# Results for point defects in crystals that contain tin: distance to the site's neighbours and change in volume per atom

For 14 point defects in crystals that contain tin, I calculated the distance to the site's neighbours and change in volume per atom with PBE+D3(BJ), using GPAW 26.7.0. The values are collected below.

```
crystal    crystal structure                                                              defect  mean distance to neighbours (Å)  change in volume (%)
ZrSn3Se8               P-3m1                                                             12.5% I                            3.063                 7.773
TiSnSe4                P-3m1                                                              25% Bi                            3.285                 3.636
HfSn2SeS5               P3m1                                                              20% Sb                            3.032                 3.233
Sn4Se3S5                P3m1                                                              25% Bi                            2.830                 2.025
SnS2                  P6_3mc                                                              25% As                            2.804                 1.595
SnTeS                   P3m1                                                            8.33% Ga                            2.860                 1.336
GeSnS4                  P3m1                                          Sb-doped, cell of 24 atoms                            2.581                -0.120
WSnSeS3                 P3m1  Bi-doped, −1% biaxial strain in the (0001) plane, cell of 24 atoms                            2.882                -0.607
SnSeS                     Cm                                          Sb-doped, cell of 27 atoms                            2.930                -0.672
TiSnSeS3                P3m1                                                            16.7% As                            2.607                -0.776
Sn3Se2S4               P-3m1                                          Nb-doped, cell of 36 atoms                            2.495                -1.069
MoSnS4                 P-6m2                                           P-doped, cell of 24 atoms                            2.464                -1.641
HfSnS4                 P-3m1                                           P-doped, cell of 24 atoms                            2.577                -1.717
ZrSnS4                  P2/m                                                               25% P                            2.640                -4.558
```

As a rule, though not without exceptions, a larger change in volume per atom goes together with a larger distance to the site's neighbours in this table. An exception is SnS2 with 25% As: its change in volume per atom (1.595 %) is larger than that of Sb-doped SnSeS (-0.672 %), yet its distance to the site's neighbours (2.804 Å) is smaller than that of Sb-doped SnSeS (2.930 Å). Likewise, Nb-doped Sn3Se2S4 has a larger change in volume per atom than ZrSnS4 with 25% P (-1.069 % compared with -4.558 %), while the distance to the site's neighbours of Nb-doped Sn3Se2S4, 2.495 Å, is smaller than the 2.640 Å found for ZrSnS4 with 25% P. A mean distance to the site's neighbours of 2.891 Å is found for the 8 crystals that contain selenium, compared with 2.654 Å for the remainder. P-doped MoSnS4 shows the smallest distance to the site's neighbours (2.464 Å), and TiSnSe4 with 25% Bi the largest (3.285 Å).